Values of minimum direct gap, electron affinity and ionisation energy in films with (100) faces

The table below lists the minimum direct gap, electron affinity and ionisation energy of 8 films with (100) faces, all calculated with PBEsol in VASP.

| crystal | crystal structure | film | minimum direct gap (eV) | electron affinity (eV) | ionisation energy (eV) |
|---|---|---|---|---|---|
| Hf2N2O(100) | C2/m | 17.7 Å | 2.03 | 2.961 | 4.87 |
| Hg3Te2Se(100) | I-4m2 | 9.1 Å | 0.48 | 4.493 | 4.97 |
| AlGa4As5(100) | Imm2 | 4.0 Å | 1.59 | 3.717 | 5.31 |
| MgZn3Hg2O6(100) | C2 | 10.1 Å | 0.75 | 5.143 | 5.89 |
| LaGaO3(100) | – | 8 Å, O at the surface | 2.69 | 3.378 | 6.04 |
| Zn2GaPN4(100) | I-4 | 8.9 Å | 0.70 | 5.503 | 6.20 |
| Sc2O3(100) | C2/m | 16.9 Å | 3.74 | 2.817 | 6.56 |
| LiGeBO4(100) | I-4 | 4.5 Å | 2.32 | 5.007 | 7.23 |

There is a tendency for a larger electron affinity to go with a smaller minimum direct gap. It is a tendency, not a strict rule. Compare MgZn3Hg2O6(100) with Hg3Te2Se(100): the electron affinity is 5.143 eV for MgZn3Hg2O6(100) and 4.493 eV for Hg3Te2Se(100), so MgZn3Hg2O6(100) has the larger electron affinity. Even so, its minimum direct gap of 0.75 eV is larger than the 0.48 eV of Hg3Te2Se(100). Sc2O3(100) has the largest minimum direct gap in the table, at 3.74 eV. The smallest minimum direct gap belongs to Hg3Te2Se(100), at 0.48 eV. Among the 5 crystals that contain oxygen, the minimum direct gap averages 2.31 eV, while the other crystals average 0.92 eV.